Data for crystals that contain sulfur: density and volume per atom

This table contains calculated density and volume per atom for 9 crystals that contain sulfur. Method: r2SCAN+rVV10. Code: unnamed code.

<table>
<tr><th>crystal</th><th>density (g/cm³)</th><th>volume per atom (Å³)</th></tr>
<tr><td>Zr2Se3S (Pm)</td><td>5.0</td><td>25.0</td></tr>
<tr><td>PbS (CsCl type)</td><td>8.4</td><td>23.7</td></tr>
<tr><td>Sr2SO (P4/mmm)</td><td>4.1</td><td>22.7</td></tr>
<tr><td>HfS3 (P2_1/m)</td><td>5.6</td><td>20.4</td></tr>
<tr><td>TaS2 (CdI2 type)</td><td>7.0</td><td>19.5</td></tr>
<tr><td>PtS2 (CdI2 type)</td><td>7.7</td><td>18.7</td></tr>
<tr><td>PtS2 (R3m)</td><td>8.1</td><td>17.8</td></tr>
<tr><td>WS2 (fluorite)</td><td>8.2</td><td>16.6</td></tr>
<tr><td>Li2S (antifluorite)</td><td>1.7</td><td>15.2</td></tr>
</table>

No clear relation between volume per atom and density appears in this table. In g/cm³, the density is 1.6605 times the ratio of the mean atomic mass (in u) to the volume per atom (in Å³). Extremes of volume per atom: maximum 25.0 Å³ (Zr2Se3S), minimum 15.2 Å³ (Li2S).